**Crystals of three elements: density, band gap and volume per atom**

VASP calculations with LC-ωPBE gave the density, band gap and volume per atom of the 6 crystals of three elements in the table. The mean atomic mass is taken from the formula, not computed.

<table>
<tr><th>crystal</th><th>density (g/cm³)</th><th>band gap (eV)</th><th>mean atomic mass (u)</th><th>volume per atom (Å³)</th></tr>
<tr><td>LiAlTe2 (P3m1)</td><td>4.77</td><td>5.707</td><td>72.28</td><td>25.2</td></tr>
<tr><td>Ga4As3P (P-43m)</td><td>5.28</td><td>6.010</td><td>66.83</td><td>21.0</td></tr>
<tr><td>Ga4SbAs3 (P-43m)</td><td>5.66</td><td>5.123</td><td>78.18</td><td>22.9</td></tr>
<tr><td>AlAgTe2 (P3m1)</td><td>6.34</td><td>4.845</td><td>97.51</td><td>25.6</td></tr>
<tr><td>SrSnO3 (Imma)</td><td>6.47</td><td>9.243</td><td>50.87</td><td>13.1</td></tr>
<tr><td>HfSnO4 (I4_1/a)</td><td>9.05</td><td>10.747</td><td>60.20</td><td>11.0</td></tr>
</table>

A larger band gap generally goes with a smaller volume per atom here, though not in every case. Not every pair fits. Although the band gap of LiAlTe2 is larger than that of Ga4SbAs3 (5.707 eV, 5.123 eV), its volume per atom, 25.2 Å³, is larger than the 22.9 Å³ of Ga4SbAs3. The volume per atom is largest for AlAgTe2 (25.6 Å³) and smallest for HfSnO4 (11.0 Å³).